### Results for films with (010) faces: electron affinity, band gap and ionisation energy

This table contains calculated values of electron affinity, band gap and ionisation energy for 12 films with (010) faces. The calculations used revPBE and were carried out in SIESTA. Structures used in these calculations had been relaxed with PBEsol.

| crystal | crystal structure | film | electron affinity (eV) | band gap (eV) | ionisation energy (eV) |
|---|---|---|---|---|---|
| Y3AlO6(010) | Cm | 6.9 Å | 1.11 | 3.395 | 4.510 |
| CsPbI3(010) | Pnma | 4.8 Å | 2.53 | 3.275 | 5.802 |
| La2MgTiO6(010) | P2_1/c | 8.4 Å | 2.53 | 3.049 | 5.582 |
| Na2LiN3O6(010) | Imm2 | 15.4 Å | 2.61 | 2.183 | 4.793 |
| Na2MnCl4(010) | Pbam | 5.9 Å | 2.95 | 2.139 | 5.092 |
| Ca2CuO3(010) | Immm | 7.6 Å | 2.99 | 0.576 | 3.566 |
| Pb5Te3Se2(010) | C2/m | 12.6 Å | 3.33 | 1.014 | 4.340 |
| Li2TiO3(010) | C2/c | 4.3 Å | 3.50 | 2.279 | 5.780 |
| HfTiO4(010) | P2_12_12 | 7.6 Å | 3.52 | 2.656 | 6.175 |
| Ag2Te(010) | P2_1/c | 4.4 Å | 3.53 | 0.454 | 3.987 |
| Ge2Sb2Te5(010) | Cm | 6.0 Å | 3.62 | 0.478 | 4.101 |
| Al2GaIn3As3P3(010) | Cm | 12.3 Å | 3.84 | 1.217 | 5.057 |

Of all entries, HfTiO4(010) has the highest ionisation energy, 6.175 eV, and Ca2CuO3(010) the lowest, 3.566 eV. On the whole, band gap follows ionisation energy. Entries with a higher ionisation energy mostly show a larger band gap. Li2TiO3(010) and Y3AlO6(010) deviate from this tendency. Li2TiO3(010) has the higher ionisation energy of the two (5.780 eV against 4.510 eV), yet its band gap is smaller than that of Y3AlO6(010) (2.279 eV against 3.395 eV). For the subset of 3 crystals that contain titanium, the average ionisation energy is 5.846 eV. The complementary subset averages 4.583 eV.